For 9 crystals of space group C2 that contain lead, the table gives the volume per atom, density and formation energy as calculated with PBEsol. The calculations were run in the unnamed code. The mean atomic mass is taken from the formula of each crystal and does not come from the calculations.

```
crystal     volume per atom (Å³)  density (g/cm³)  mean atomic mass (u)  formation energy (eV/atom)
AgAuPb3                    25.08            12.27                 185.3                        0.04
FePdSnPb3                  21.61            11.56                 150.4                        0.02
Sn9Pb                      27.34             7.75                 127.6                       -0.01
In9Pb                      26.16             7.88                 124.1                        0.00
FePdSn3Pb                  20.10             9.99                 120.9                       -0.12
Ge9Pb                      19.70             7.26                  86.1                        0.18
Ga9Pb                      19.41             7.14                  83.5                        0.03
SrCu2Pb3O6                 14.65             8.81                  77.7                       -1.18
Si9Pb                      16.56             4.61                  46.0                        0.28
```

The two ends of the volume per atom column are Sn9Pb, whose value of 27.34 Å³ is the largest, and SrCu2Pb3O6, whose value of 14.65 Å³ is the smallest. In this table, a higher mean atomic mass mostly goes along with a larger volume per atom. Sn9Pb and AgAuPb3 are one counterexample. The mean atomic mass of AgAuPb3 (185.3 u) is higher than that of Sn9Pb (127.6 u), but the volume per atom of AgAuPb3 (25.08 Å³) is smaller than that of Sn9Pb (27.34 Å³). Another case that does not follow the tendency is FePdSnPb3 compared with In9Pb. With 150.4 u, FePdSnPb3 has the higher mean atomic mass of the two, against 124.1 u for In9Pb, but its volume per atom of 21.61 Å³ is smaller than the 26.16 Å³ found for In9Pb. The series Si9Pb 16.56 Å³, Ge9Pb 19.70 Å³, Sn9Pb 27.34 Å³ differs only in one element, taken further down the same group each time. Along it, the volume per atom increases at every step.